Shear modulus and minimum optical phonon frequency in crystals of space group C2/m

Using PET-OMat-S as implemented in UPET, the shear modulus and minimum optical phonon frequency were computed for 7 crystals of space group C2/m. The table summarizes these values.

```
crystal,shear modulus (GPa),min. optical phonon at Γ (cm⁻¹)
Ni2AsP,49.8,80
Co4NiSi10,63.5,121
MnFe2Co2,83.1,198
ZrHfCo4Si4,99.0,97
TiNb4CN4,128.9,102
Zr3HfN4,130.3,96
ZrHf2WC4,180.9,94
```

Sorting the crystals by shear modulus reveals no consistent pattern in their minimum optical phonon frequency. In this set, MnFe2Co2 stands at the top in minimum optical phonon frequency, with 198 cm⁻¹, and Ni2AsP at the bottom, with 80 cm⁻¹. The 3 crystals that contain cobalt have a mean minimum optical phonon frequency of 139 cm⁻¹, compared with 93 cm⁻¹ for the others.